# Crystals of space group P3m1 that contain nitrogen: densities of states near the Fermi level

For 10 crystals of space group P3m1 that contain nitrogen, the table gives the densities of states near the Fermi level as calculated with AM05 using VASP. The crystal structures were relaxed with PBEsol beforehand. The mean atomic mass is not a calculated result but follows from the formula.

```
crystal,mean atomic mass (u),DOS within 0.2 eV of the Fermi level (states/eV per atom)
W3MoN4,88,0.6
TiW3N4,82,0.5
Ni2BrN,53,1.0
HfNbCrN3,61,0.4
AlGaAsN,46,0.1
VW3N4,82,0.7
Co2BrN,53,1.1
RuW3N4,89,0.6
AlInSbN,69,0.2
WMoN2,77,0.6
```

No clear link between the density of states near the Fermi level and the mean atomic mass appears in these data. Of the crystals listed, Co2BrN has the highest density of states near the Fermi level, at 1.1 states/eV per atom, and AlGaAsN the lowest, at 0.1 states/eV per atom.